# Worked example: Fermi velocities of crystals that contain arsenic

For this exercise we take 10 crystals that contain arsenic and tabulate their Fermi velocities, values that were calculated with LDA using GPAW 26.7.0. The crystal structures used here had been relaxed beforehand with another method, PBE. Note that the column for the mean atomic mass comes from the formula alone and not from the calculations.

```
crystal                mean Fermi velocity (×10⁵ m/s)  mean atomic mass (u)
VMoAs2 (P-3m1)                                    3.1                 74.18
MnPtAs (half-Heusler)                             6.1                108.31
HgGeBiAs (R3m)                                    3.5                139.28
GaInAsN (P3m1)                                    3.4                 68.37
HgPbBiAs (R3m)                                    4.2                172.92
AlGaAsN (P3m1)                                    4.2                 46.41
ZnInNiAs (P3m1)                                   6.6                 78.45
TaNbAsP (Imm2)                                    3.4                 94.94
WAs2 (I4/mmm)                                     4.8                111.23
MgIrAs2 (R3m)                                     4.7                 91.59
```

The Fermi velocity does not follow the mean atomic mass in any obvious way here.